### Elemental crystals compared by Fermi velocity, density of states near the Fermi level and density

For 12 elemental crystals, the Fermi velocity, density of states near the Fermi level and density were computed at the MS2 level with GPAW 26.7.0. The table gives the results.

```
crystal  structure  mean Fermi velocity (×10⁵ m/s)  DOS within 0.2 eV of the Fermi level (states/eV per atom)  density (g/cm³)
Ir             fcc                           8.172                                                       0.86           22.929
Pt             hcp                           4.187                                                       1.66           21.559
Ta             bcc                           6.172                                                       1.29           17.032
Ta             fcc                           5.792                                                       1.18           16.525
Ru             bcc                           3.928                                                       1.81           12.164
Cu             hcp                           9.980                                                       0.32            9.302
Nb             hcp                           4.808                                                       1.35            8.439
Sn        I4_1/amd                          13.222                                                       0.45            7.438
Ge        I4_1/amd                          13.858                                                       0.38            6.644
Ba             fcc                           2.309                                                       1.61            3.480
Al             fcc                          15.137                                                       0.39            2.760
Ca             fcc                           4.303                                                       1.02            1.577
```

Al reaches the highest Fermi velocity in the table (15.137 ×10⁵ m/s), while Ba has the lowest (2.309 ×10⁵ m/s). The table shows a tendency for the Fermi velocity to drop as the density of states near the Fermi level rises. Compare Ta (bcc) and Ca: the density of states near the Fermi level is 1.29 states/eV per atom for Ta (bcc) and 1.02 states/eV per atom for Ca, while the Fermi velocity is 6.172 ×10⁵ m/s and 4.303 ×10⁵ m/s. Against the tendency, the Fermi velocity of Ta (bcc) is higher.